Comparing crystals of three elements by minimum optical phonon frequency, volume per atom and maximum zone-centre phonon frequency without LO shift

None of the numbers below were measured. The minimum optical phonon frequency, volume per atom and maximum zone-centre phonon frequency without LO shift of these 8 crystals of three elements were calculated with PBE in VASP 6.6.1.

| crystal | min. optical phonon at Γ (cm⁻¹) | volume per atom (Å³) | max. phonon at Γ, no LO shift (cm⁻¹) |
|---|---|---|---|
| CsLiI2 (P-3m1) | −57.85 | 41.179 | 204 |
| HfTiN2 (Pmmn) | 123.25 | 10.691 | 562 |
| Mg2PI (P3m1) | 63.31 | 25.628 | 307 |
| MgNiO2 (R-3m) | 220.67 | 9.441 | 522 |
| Sc2GeTe4 (I-4m2) | −29.25 | 29.396 | 211 |
| Y2Zr2O7 (Fd-3m) | 23.81 | 13.339 | 751 |
| TiBiO3 (cubic perovskite) | −82.96 | 12.482 | 503 |
| BaSrF4 (P4/mmm) | 102.19 | 18.705 | 325 |

Of all the crystals here, CsLiI2 has the largest volume per atom (41.179 Å³) and MgNiO2 the smallest (9.441 Å³). Crystals with a higher maximum zone-centre phonon frequency without LO shift tend to have a smaller volume per atom, though not in every case. Y2Zr2O7 and MgNiO2 go against this trend. Y2Zr2O7 has the higher maximum zone-centre phonon frequency without LO shift (751 cm⁻¹ against 522 cm⁻¹), yet its volume per atom is larger, at 13.339 Å³ against 9.441 Å³. Averaged over the 3 crystals that contain oxygen, the volume per atom is 11.754 Å³. Averaged over all the others, it is 25.120 Å³.

Phonon frequencies below zero in the table are really imaginary ones, listed as negative numbers for convenience. Wherever they appear, the structure as given is not stable.